# Calculated band gaps of crystals of space group C2 that contain tin

The table lists the band gaps of 14 crystals of space group C2 that contain tin, calculated with LAK in VASP 6.6.1. Crystal structures were taken from earlier PBEsol relaxations. The listed mean atomic mass derives from composition alone, not from the calculations.

| crystal | band gap (eV) | mean atomic mass (u) |
|---|---|---|
| In4AgAuSn4 | 0.0 | 123.90 |
| In4CuAuSn4 | 0.0 | 119.46 |
| In4NiAuSn4 | 0.0 | 118.98 |
| Sn2Se3S | 1.9 | 84.40 |
| Tl2CuAgSn4P8 | 0.4 | 81.43 |
| K2SnPbO3 | 1.5 | 64.59 |
| Si5Ge6Sn | 1.0 | 57.91 |
| GeSnO4 | 3.0 | 42.56 |
| Ti4GeSnO12 | 4.2 | 31.93 |
| Si2GeSnO8 | 4.1 | 31.29 |
| Si2SnO6 | 4.1 | 30.10 |
| Si3SnO8 | 4.2 | 27.58 |
| Si4GeSnO12 | 4.6 | 27.54 |
| Si6GeSnO16 | 4.6 | 25.66 |

In most cases, the higher the mean atomic mass, the smaller the band gap. Compared with Si5Ge6Sn, Sn2Se3S has a higher mean atomic mass (84.40 u versus 57.91 u) and yet a larger band gap (1.9 eV versus 1.0 eV). The same kind of exception is seen for Ti4GeSnO12 relative to Si2SnO6. The mean atomic mass of Ti4GeSnO12 is higher at 31.93 u versus 30.10 u, yet its band gap of 4.2 eV is larger than the 4.1 eV found for Si2SnO6.